### Crystals that contain nickel: volume per atom and density

We report calculated volume per atom and density for 14 crystals that contain nickel. Calculations used MACE-MPA-0 in MACE. Unlike the other columns, the mean atomic mass follows from the chemical formula rather than from calculation.

| crystal | structure | volume per atom (Å³) | mean atomic mass (u) | density (g/cm³) |
|---|---|---|---|---|
| ZrCo5NiSi6 | Cmm2 | 12.062 | 47.16 | 6.49 |
| NiCu | Pmmn | 11.342 | 61.12 | 8.95 |
| Ni5CuSb2 | Amm2 | 13.178 | 75.07 | 9.46 |
| CoNi2Si3Ge3 | Imm2 | 14.470 | 53.16 | 6.10 |
| Al3NiCuPt | Amm2 | 13.580 | 66.38 | 8.12 |
| NiPtRu3Si5 | P4mm | 12.667 | 69.74 | 9.14 |
| Ni2Rh7 | P-31m | 13.627 | 93.08 | 11.34 |
| CoNiPdRu | Pmmm | 12.948 | 81.28 | 10.42 |
| TiAlNiCu | P4mm | 13.359 | 49.27 | 6.12 |
| Fe6CoNi5 | P4/mmm | 11.424 | 57.29 | 8.33 |
| MnCoNiS4 | Imma | 15.309 | 42.97 | 4.66 |
| Zn2AlNi3 | P4/mmm | 12.116 | 55.64 | 7.63 |
| CoNi3Si8 | Pm-3m | 13.270 | 38.31 | 4.79 |
| NiPt | P2 | 13.551 | 126.89 | 15.55 |

MnCoNiS4 has the largest volume per atom in the table (15.309 Å³), and NiCu has the smallest volume per atom (11.342 Å³). Volume per atom varies independently of density across the listed crystals, as far as the table shows. Densities are obtained as mean atomic mass over volume per atom. A factor of 1.6605 converts u/Å³ into g/cm³.